**Table of transverse speed of sound, longitudinal speed of sound and estimated Vickers hardness for crystals that contain silicon**

CHGNet 0.3.0 calculations in the chgnet package give the transverse speed of sound, longitudinal speed of sound and estimated Vickers hardness of the 9 crystals that contain silicon listed here.

```
crystal,structure,transverse speed of sound (km/s),longitudinal speed of sound (km/s),estimated Vickers hardness (GPa)
SiSn,zinc blende,1.7,4.6,2
Si5Ge3,Amm2,1.5,4.7,1
Si2Sn,P3m1,2.1,4.8,3
Si2Ge,P3m1,1.8,4.8,2
Si3GeC4,P-43m,3.5,7.8,7
SiGe3C4,P-43m,2.6,8.1,5
Si3N4,P6_3/m,5.4,10.0,14
Si3N4,Fd-3m,6.0,10.5,22
Si3N4,I-43d,6.0,10.7,19
```

In most cases, the crystals with the higher transverse speed of sound also have the higher estimated Vickers hardness.